Comparing density, mean nearest-neighbour distance and minimum direct gap in crystals that contain arsenic

We calculated the density, mean nearest-neighbour distance and minimum direct gap of 13 crystals that contain arsenic with rSCAN, using GPAW. The results are shown in the table below. We should keep in mind that the mean atomic mass is not a calculated result. It is simply read off from the formula.

```
crystal          structure  density (g/cm³)  mean nearest-neighbour distance (Å)  mean atomic mass (u)  minimum direct gap (eV)
In2AsP                 R3m              5.2                                 2.58                    84                     0.46
GaIn2AsP2             P3m1              4.9                                 2.48                    73                     0.42
GaAs              wurtzite              5.2                                 2.46                    72                     0.92
Al2Ga2Sb2AsP            Pm              4.5                                 2.47                    68                     0.19
Ga4As3P              P-43m              5.0                                 2.42                    67                     1.22
Ga2AsP                  Cm              4.7                                 2.39                    61                     1.53
Al5GaAs6              Pmm2              4.0                                 2.46                    55                     1.77
Al2GaAs2P             P3m1              3.8                                 2.41                    51                     1.72
AlGaAsP               Pmm2              3.9                                 2.40                    51                     1.80
LiZnAs        half-Heusler              4.7                                 2.56                    49                     1.19
GaB5As6               Pmm2              5.3                                 2.10                    48                     0.67
Al4As3P               Amm2              3.4                                 2.42                    45                     1.75
Mg3AsN               Pm-3m              3.6                                 2.28                    32                     2.05
```

In this table, a larger minimum direct gap mostly comes with a lower density. We should read this as a tendency, since not every pair of crystals follows it. One exception is given by GaAs and Al2Ga2Sb2AsP, with values of minimum direct gap of 0.92 eV and 0.19 eV and values of density of 5.2 g/cm³ and 4.5 g/cm³. Here the crystal with the larger minimum direct gap, GaAs, has the higher density. We find another exception in Al5GaAs6 and Al2GaAs2P. Although the minimum direct gap is larger for Al5GaAs6 (1.77 eV) than for Al2GaAs2P (1.72 eV), the density of Al5GaAs6, 4.0 g/cm³, is higher than that of Al2GaAs2P, which is 3.8 g/cm³.